The table lists 16 films with (11-20) faces. For each one it gives the mean nearest-neighbour distance and surface energy. All values were calculated with PET-OMat-S+D3(BJ) in UPET.

\begin{tabular}{lrrrr}
\hline
crystal & crystal structure & film & mean nearest-neighbour distance (Å) & surface energy (J/m²) \\
\hline
GaSb(11-20) & wurtzite & 6.5 Å & 2.6573 & 0.63 \\
ZnSe(11-20) & wurtzite & 8.1 Å & 2.4113 & 0.49 \\
GaAlP2(11-20) & R3m & 7.7 Å & 2.3369 & 1.09 \\
GaInSb2(11-20) & R3m & 11.4 Å & 2.7022 & 0.56 \\
SiPbC2(11-20) & P3m1 & 5.1 Å & 1.8530 & 1.15 \\
InSb(11-20) & wurtzite & 6.9 Å & 2.8436 & 0.50 \\
CdTe(11-20) & wurtzite & 7.0 Å & 2.7937 & 0.34 \\
CdS(11-20) & wurtzite & 8.2 Å & 2.4946 & 0.51 \\
AlN(11-20) & wurtzite & 11.0 Å & 1.8536 & 2.73 \\
AlInSe3(11-20) & R3c & 10.0 Å & 2.4898 & 0.47 \\
GaInAs2(11-20) & P3m1 & 4.1 Å & 2.4768 & 0.56 \\
SrSb2O6(11-20) & P-31m & 8.1 Å & 2.0225 & 1.43 \\
Ba2SO(11-20) & R-3m & 6.2 Å & 2.7217 & 0.76 \\
Ga3AsP2(11-20) & P3m1 & 5.8 Å & 2.3677 & 0.97 \\
CdSnSbP(11-20) & R3m & 6.6 Å & 2.5803 & 0.63 \\
Al2GaAsP2(11-20) & P3m1 & 3.9 Å & 2.3285 & 0.86 \\
\hline
\end{tabular}

In most cases, the crystal with the larger mean nearest-neighbour distance has the lower surface energy. Ba2SO(11-20) and ZnSe(11-20) go against the trend. The mean nearest-neighbour distance is 2.7217 Å for Ba2SO(11-20) and 2.4113 Å for ZnSe(11-20). But the surface energy is 0.76 J/m² for Ba2SO(11-20) and 0.49 J/m² for ZnSe(11-20), so it is higher for Ba2SO(11-20).

A further case involves GaInSb2(11-20) and AlInSe3(11-20). With a mean nearest-neighbour distance of 2.7022 Å, GaInSb2(11-20) is ahead of AlInSe3(11-20), which has 2.4898 Å. But the surface energy of GaInSb2(11-20) comes to 0.56 J/m², and that of AlInSe3(11-20) to 0.47 J/m². So the surface energy of GaInSb2(11-20) is higher. Compare SiPbC2(11-20) and AlN(11-20). Their mean nearest-neighbour distance barely differs: 1.8530 Å against 1.8536 Å. Their surface energy does: 1.15 J/m² against 2.73 J/m².